### Change in volume per atom and distance to the site's neighbours of point defects in crystals that contain oxygen

The table below lists the change in volume per atom and distance to the site's neighbours of 12 point defects in crystals that contain oxygen, calculated with SevenNet-l3i5+D3(BJ) in SevenNet 0.13.0.

```
crystal    crystal structure                      defect  change in volume (%)  mean distance to neighbours (Å)
Ca3GeO                 Pm-3m   P-doped, cell of 40 atoms                   4.9                           2.5646
LiAlO2              P4_12_12                      25% Cd                   9.5                           2.3581
Zn2CdO3                   R3   P-doped, cell of 24 atoms                   4.2                           2.3168
ZrO2                  P2_1/c   Y-doped, cell of 24 atoms                   2.4                           2.2932
ScAlO3                   R3c  Cd-doped, cell of 40 atoms                   4.8                           2.2177
Ga4GeO8                 C2/m  Hg-doped, cell of 26 atoms                   4.7                           2.2175
Li2TaNbO6                 R3  Zr-doped, cell of 40 atoms                   1.3                           2.1022
LaYTa2O8                  P2   W-doped, cell of 24 atoms                   0.2                           2.0401
LaAlO3                  Cmcm  Mg-doped, cell of 30 atoms                   0.3                           1.9393
InGaZnO4                 R3m  Si-doped, cell of 28 atoms                  -1.2                           1.7729
MgVO3                   Cmcm   N-doped, cell of 40 atoms                   0.2                           1.6154
CsHSO4                P2_1/c   N-doped, cell of 28 atoms                   1.5                           1.3439
```

Crystals with a larger change in volume per atom mostly have a larger distance to the site's neighbours as well. This does not hold for N-doped CsHSO4 and W-doped LaYTa2O8. Although N-doped CsHSO4 has a larger change in volume per atom, 1.5 % against 0.2 %, its distance to the site's neighbours of 1.3439 Å is smaller than the 2.0401 Å of W-doped LaYTa2O8. Cd-doped ScAlO3 and P-doped Zn2CdO3 go against the tendency as well: Cd-doped ScAlO3 has the larger change in volume per atom (4.8 % against 4.2 %), yet its distance to the site's neighbours of 2.2177 Å is smaller than the 2.3168 Å of P-doped Zn2CdO3. Of all the crystals here, LiAlO2 with 25% Cd has the largest change in volume per atom (9.5 %), while Si-doped InGaZnO4 has the smallest (-1.2 %). On average, the change in volume per atom is 4.9 % for the 3 crystals that contain aluminium and 2.0 % for the remaining ones.